## Electron affinity, ionisation energy and minimum direct gap computed for a set of films with (001) faces

The table below lists the electron affinity, ionisation energy and minimum direct gap of 9 films with (001) faces, all calculated with r2SCAN in VASP.

| crystal | crystal structure | film | electron affinity (eV) | ionisation energy (eV) | minimum direct gap (eV) |
|---|---|---|---|---|---|
| TiO2(001) | Pbcn | 7.3 Å | 4.46 | 6.962 | 2.5 |
| In2O3(001) | C2/m | 6.6 Å | 5.45 | 6.874 | 1.6 |
| AlGaS3(001) | C2/m | 20.3 Å | 4.93 | 6.793 | 2.0 |
| AgPbAsS3(001) | P2_1/c | 10.8 Å | 3.71 | 5.607 | 2.0 |
| Ag4WO4(001) | I4/mmm | 4.8 Å | 3.72 | 5.359 | 1.6 |
| YbS(001) | rock salt | 17.0 Å | 2.51 | 5.081 | 2.6 |
| CsGaS2(001) | C2/c | 5.5 Å | 1.64 | 5.037 | 3.4 |
| PbTe(001) | rock salt | 9.7 Å | 3.60 | 4.718 | 1.1 |
| C(001) | Ia-3 | 4.5 Å, H-capped | 0.74 | 4.043 | 3.3 |

On the whole, the electron affinity goes up as the ionisation energy goes up. Expect some exceptions. For TiO2(001) and In2O3(001) the rule breaks down. The ionisation energy is 6.962 eV for TiO2(001) and 6.874 eV for In2O3(001), while the electron affinity is 4.46 eV for TiO2(001) and 5.45 eV for In2O3(001), so the electron affinity of TiO2(001) is smaller. For the 3 entries that contain oxygen, the mean electron affinity comes to 4.54 eV. For all other entries it is 2.85 eV.